Elastic constant C12 and mean nearest-neighbour distance in a set of crystals of space group Im-3m

This table gives calculated values of the elastic constant C12 and mean nearest-neighbour distance for 13 crystals of space group Im-3m, with every calculation done in UPET at the PET-OMAD-S level.

| crystal | C12 (GPa) | mean nearest-neighbour distance (Å) |
|---|---|---|
| TaW7 | 209 | 2.7440 |
| Ta5In3 | 185 | 2.8849 |
| Ta7W | 175 | 2.8246 |
| NbAu7 | 173 | 2.8112 |
| Ta3In5 | 152 | 2.9479 |
| Zr4Pt7Ge6 | 150 | 2.6558 |
| Nb7Au | 134 | 2.8250 |
| Pt3Sn7 | 92 | 2.8087 |
| K3W4O12 | 80 | 2.0719 |
| Cd7Pt3 | 74 | 2.7489 |
| Zn7Pt3 | 74 | 2.5425 |
| AgSe3 | 40 | 2.7324 |
| AgTe3 | 29 | 3.0136 |

The elastic constant C12 ranges from 29 GPa for AgTe3, which has the lowest elastic constant C12, up to 209 GPa for TaW7, which has the highest elastic constant C12. For these crystals, the elastic constant C12 and the mean nearest-neighbour distance vary without any clear connection to each other. The mean elastic constant C12 of the other crystals is 94 GPa, while the 4 that contain tantalum reach a mean of 180 GPa.